Table of bulk modulus, volume per atom, density and Young's modulus, calculated with PET-OMat-S+D3(BJ) in UPET, covering 12 crystals that contain antimony. Caution: some of these crystals exist only on paper, and the calculations cannot tell which of them can be made.

```
crystal            bulk modulus (GPa)  volume per atom (Å³)  density (g/cm³)  Young's modulus (GPa)
BiSbTe3 (C2/m)                     36                 33.04              7.2                     43
SbAsS3 (C2/m)                      25                 22.63              4.3                     30
Sc2BiSbTe6 (Pm)                    41                 30.25              6.5                     61
NaLaMg4Sb4 (P2/m)                  42                 28.05              4.4                     62
Sb6Te8S (C2/m)                     26                 30.83              6.4                     38
GaIn3Sb3As (Aem2)                  46                 31.71              5.6                     57
ZnAlSbTe (R3m)                     50                 28.66              5.0                     66
BiSb3Te4S2 (R3m)                   36                 29.65              6.4                     39
Bi2Sb2Te3Se3 (Cm)                  32                 30.04              7.1                     44
Ca3SbN (Pm-3m)                     63                 22.19              3.8                    128
Sb2Te2Se (Cm)                      37                 30.04              6.4                     48
Sb2TeSe2 (C2/m)                    35                 28.20              6.2                     46
```

Most crystals with a higher bulk modulus have a higher Young's modulus too, but the trend is not strict. BiSb3Te4S2 goes against this: its bulk modulus is higher than that of Bi2Sb2Te3Se3 (36 GPa against 32 GPa), yet its Young's modulus of 39 GPa is lower than the 44 GPa of Bi2Sb2Te3Se3. Averaged over the 3 crystals that contain sulfur, the bulk modulus is 29 GPa. The remaining crystals average 42 GPa.